### Results for work function and density of states near the Fermi level of films with (100) faces

In the table that follows, 10 films with (100) faces are listed together with their work function and density of states near the Fermi level, as calculated with PBE in GPAW 26.7.0 with local orbitals. Relaxation of the crystal structures had been carried out with PBEsol before the present calculations were made.

<table>
<tr><th>crystal</th><th>crystal structure</th><th>film</th><th>work function (eV)</th><th>DOS within 0.2 eV of the Fermi level (states/eV per atom)</th></tr>
<tr><td>Zr3Cu2Rh(100)</td><td>Cmmm</td><td>4.5 Å</td><td>3.62</td><td>1.39</td></tr>
<tr><td>Co2C(100)</td><td>Pnnm</td><td>10.8 Å</td><td>4.09</td><td>1.16</td></tr>
<tr><td>IrO2(100)</td><td>rutile</td><td>4.5 Å</td><td>6.03</td><td>0.89</td></tr>
<tr><td>Mn3CuAs2(100)</td><td>–</td><td>7 Å, Cu at the surface</td><td>4.27</td><td>0.66</td></tr>
<tr><td>PtBi2(100)</td><td>I4/mmm</td><td>5.1 Å</td><td>3.93</td><td>0.53</td></tr>
<tr><td>TiSi(100)</td><td>Pnma</td><td>16.1 Å</td><td>2.91</td><td>0.49</td></tr>
<tr><td>PtGe2(100)</td><td>Pnnm</td><td>14.4 Å</td><td>4.77</td><td>0.44</td></tr>
<tr><td>HgTe(100)</td><td>I-4m2</td><td>5.9 Å</td><td>4.87</td><td>0.40</td></tr>
<tr><td>OsB2(100)</td><td>Pmmn</td><td>5.7 Å</td><td>5.16</td><td>0.34</td></tr>
<tr><td>MgGaN(100)</td><td>P4/nmm</td><td>7.9 Å</td><td>3.65</td><td>0.18</td></tr>
</table>

When the entries are compared, no systematic connection is found between the work function and the density of states near the Fermi level. For Zr3Cu2Rh(100) and MgGaN(100) the work function is practically the same, 3.62 eV against 3.65 eV. The density of states near the Fermi level, however, is 1.39 states/eV per atom in the one case and 0.18 states/eV per atom in the other. Among the crystals listed, Zr3Cu2Rh(100) has the highest density of states near the Fermi level, at 1.39 states/eV per atom, whereas the lowest density of states near the Fermi level, 0.18 states/eV per atom, belongs to MgGaN(100).